Calculated lattice parameter a, bulk modulus and shear modulus for crystals of space group P-3m1 that contain arsenic

This section reports calculated values of the lattice parameter a, bulk modulus and shear modulus for 6 crystals of space group P-3m1 that contain arsenic. All calculations were carried out in UPET at the PET-MAD-S 1.6 level.

| crystal | a (Å) | bulk modulus (GPa) | shear modulus (GPa) |
|---|---|---|---|
| Al2AsP | 3.66 | 96 | 35.6 |
| Ba2Ag2BiAs | 4.81 | 41 | 26.3 |
| V3WAs4 | 3.26 | 161 | 102.9 |
| CaCd2As2 | 4.41 | 52 | 30.2 |
| AlIn2AsP2 | 3.79 | 82 | 43.5 |
| BaCd2As2 | 4.54 | 48 | 27.5 |

Among the entries, V3WAs4 has the highest shear modulus, at 102.9 GPa, and Ba2Ag2BiAs has the lowest shear modulus, at 26.3 GPa. Crystals with a higher shear modulus tend to have a smaller lattice parameter a, although the relation is not strict. The trend does not hold for all pairs. The shear modulus of AlIn2AsP2 is higher than that of Al2AsP (43.5 GPa against 35.6 GPa), but its lattice parameter a is larger (3.79 Å against 3.66 Å).